## Calculated ionisation energy, minimum direct gap and electron affinity of films with (11-20) faces

Calculations with HSE03 in the unnamed code gave the ionisation energy, minimum direct gap and electron affinity listed here for 6 films with (11-20) faces. Structures used here come from an earlier relaxation with PBE.

```
crystal	crystal structure	film	ionisation energy (eV)	minimum direct gap (eV)	electron affinity (eV)
Mg3HgSeS3(11-20)	P3m1	10.3 Å	6.373	2.563	3.819
GaInAs2(11-20)	P3m1	10.5 Å	5.286	1.295	3.991
Ga5As2P3(11-20)	R3m	5.9 Å	5.578	1.075	4.714
InBPN(11-20)	P3m1	6.8 Å	5.128	1.024	4.105
MgZn3O4(11-20)	R-3m	6.1 Å	5.752	1.740	4.012
ZnAlInO4(11-20)	R3m	8.2 Å	6.867	2.934	3.958
```

At 6.867 eV, the ionisation energy of ZnAlInO4(11-20) is the highest in the table. The lowest is that of InBPN(11-20), at 5.128 eV. The minimum direct gap and the ionisation energy tend to rise together: a larger minimum direct gap usually goes with a higher ionisation energy. GaInAs2(11-20) departs from this pattern relative to Ga5As2P3(11-20). Its minimum direct gap is larger, 1.295 eV against 1.075 eV, while its ionisation energy is lower, 5.286 eV against 5.578 eV.